Computed effective hole mass, minimum direct gap and effective electron mass of crystals that contain cadmium

Calculations with LDA in Quantum ESPRESSO 7.5 gave the effective hole mass, minimum direct gap and effective electron mass of 7 crystals that contain cadmium, which are listed in the table. The crystal structures had been relaxed with PBEsol before these calculations. The mean atomic mass was worked out from the formula and was not part of the computed results.

```
crystal	hole mass (mₑ)	minimum direct gap (eV)	mean atomic mass (u)	electron mass (mₑ)
Zn6CdHgS8 (P3m1)	0.407	0.683	60.11	0.138
CdPbS2 (R-3m)	0.479	1.006	95.93	0.223
ZnCd3S4 (P-43m)	0.277	1.041	66.36	0.112
Be5CdSe6 (P3m1)	0.508	1.342	52.61	0.322
Be2CdN2 (P-3m1)	0.648	1.637	31.69	0.238
Mg3CdS4 (P-43m)	0.560	2.489	39.20	0.221
CdSe2O5 (C2/c)	1.686	3.213	43.79	0.803
```

A larger effective hole mass tended to go with a larger minimum direct gap in this table. Zn6CdHgS8 and ZnCd3S4 did not fit this. The effective hole mass of Zn6CdHgS8 was larger (0.407 mₑ against 0.277 mₑ), but its minimum direct gap, 0.683 eV, was smaller than the 1.041 eV of ZnCd3S4. Of the crystals in the table, 4 contain sulfur. Their mean effective hole mass was 0.431 mₑ, against 0.947 mₑ for the others. At the two ends of the range of effective hole mass stood CdSe2O5 with 1.686 mₑ and ZnCd3S4 with 0.277 mₑ.